# Comparing crystals that contain magnesium by elastic constant C11, density and Debye temperature

Here we collect 10 crystals that contain magnesium and their elastic constant C11, density and Debye temperature. Every value was calculated with PET-MAD-S 1.6+D3(BJ), using UPET. Whether all of these crystals can be made is not something these calculations show, and a few of them exist only on paper.

```json
[
  {"crystal": "MgPb2Br6 (P-31m)", "C11 (GPa)": 47, "density (g/cm³)": 5.29, "elastic Debye temperature (K)": 165.67},
  {"crystal": "MgTe (wurtzite)", "C11 (GPa)": 53, "density (g/cm³)": 3.80, "elastic Debye temperature (K)": 187.89},
  {"crystal": "MgScSe2I (I-4m2)", "C11 (GPa)": 58, "density (g/cm³)": 4.05, "elastic Debye temperature (K)": 211.36},
  {"crystal": "Mg5Te4S (I-4m2)", "C11 (GPa)": 63, "density (g/cm³)": 3.60, "elastic Debye temperature (K)": 211.37},
  {"crystal": "MgScS2I (I-4m2)", "C11 (GPa)": 66, "density (g/cm³)": 3.28, "elastic Debye temperature (K)": 259.19},
  {"crystal": "Mg3SbP (P3m1)", "C11 (GPa)": 89, "density (g/cm³)": 3.38, "elastic Debye temperature (K)": 253.18},
  {"crystal": "Mg2Zn3SeS4 (R3m)", "C11 (GPa)": 105, "density (g/cm³)": 3.56, "elastic Debye temperature (K)": 326.88},
  {"crystal": "Mg2Si (antifluorite)", "C11 (GPa)": 133, "density (g/cm³)": 2.05, "elastic Debye temperature (K)": 598.39},
  {"crystal": "MgSiO3 (R-3)", "C11 (GPa)": 460, "density (g/cm³)": 3.85, "elastic Debye temperature (K)": 961.05},
  {"crystal": "MgGeN2 (R-3m)", "C11 (GPa)": 489, "density (g/cm³)": 5.62, "elastic Debye temperature (K)": 845.70}
]
```

On the whole, the elastic constant C11 and the Debye temperature go up together: a higher elastic constant C11 tends to come with a higher Debye temperature. The trend breaks for Mg3SbP and MgScS2I. Mg3SbP has an elastic constant C11 of 89 GPa and MgScS2I one of 66 GPa, yet the Debye temperature is 253.18 K for Mg3SbP and 259.19 K for MgScS2I, so lower for Mg3SbP. The Debye temperature ranges from 165.67 K for MgPb2Br6 up to 961.05 K for MgSiO3.